Using optB88-vdW in CP2K, we obtain the minimum direct gap, electron affinity and layer spacing of 6 sheets that contain tungsten. The table below lists the results.

```
crystal                           form  minimum direct gap (eV)  electron affinity (eV)  layer spacing (Å)
WMoBr4O4                      2 layers                    0.791                   6.210             8.5238
WS2       turned 180°, S over a hollow                    1.806                   4.156             6.3202
WMoSe4                        2 layers                    1.349                   4.050             6.6676
WSe2                          2 layers                    1.478                   3.822             6.6867
WTe2                          2 layers                    0.932                   3.793             7.2158
W2Se3S                        2 layers                    1.472                   3.766             6.5593
```

Comparing the layer spacing with the electron affinity, we see no consistent pattern in this table. The mean electron affinity is 3.879 eV among the 3 crystals that contain selenium and 4.720 eV among the others.